The following table gives density of states at the Fermi level and elastic constant C12 for 8 crystals of space group Pm-3m. The values were obtained with PBEsol, as implemented in VASP.

```
crystal	DOS at the Fermi level (states/eV per atom)	C12 (GPa)
Sc3GaN	0.42	50
Sc3InN	0.46	55
Bi	0.56	12
Sb	0.47	18
Sc3TlN	0.45	56
As	0.41	36
Fe3NiN	1.16	89
Sc3AlN	0.47	53
```

A plot of the density of states at the Fermi level against the elastic constant C12 would show no clear trend for this set. The density of states at the Fermi level neither rises nor falls consistently down the group in the series Sc3AlN 0.47 states/eV per atom, Sc3GaN 0.42 states/eV per atom, Sc3InN 0.46 states/eV per atom, Sc3TlN 0.45 states/eV per atom. Among these crystals, the density of states at the Fermi level is highest for Fe3NiN, at 1.16 states/eV per atom, and lowest for As, at 0.41 states/eV per atom.